### Films with (11-20) faces: surface energy and electron affinity

For each of 7 films with (11-20) faces, the table shows the surface energy and electron affinity. These figures were computed with PBEsol, using GPAW.

| crystal | crystal structure | film | surface energy (J/m²) | electron affinity (eV) |
|---|---|---|---|---|
| MgZnCd2S4(11-20) | P3m1 | 8.0 Å | 0.422 | 3.9 |
| ZnHgSeS(11-20) | R3m | 8.1 Å | 0.303 | 4.5 |
| Cd2TeS(11-20) | R3m | 8.7 Å | 0.251 | 4.1 |
| Zn3Te2Se(11-20) | P3m1 | 8.4 Å | 0.318 | 3.6 |
| AlCuTe2(11-20) | P3m1 | 8.5 Å | 0.249 | 4.3 |
| AlN(11-20) | wurtzite | 6.2 Å | 2.406 | 3.1 |
| KMgAs(11-20) | P6_3mc | 8.9 Å | 0.336 | 2.0 |

The surface energy is highest for AlN(11-20), at 2.406 J/m², and lowest for AlCuTe2(11-20), at 0.249 J/m². In most pairs of crystals, the one with the higher surface energy has the smaller electron affinity. MgZnCd2S4(11-20) and Zn3Te2Se(11-20) go against this. Although MgZnCd2S4(11-20) has the higher surface energy of the two (0.422 J/m² and 0.318 J/m²), its electron affinity of 3.9 eV is larger than the 3.6 eV of Zn3Te2Se(11-20).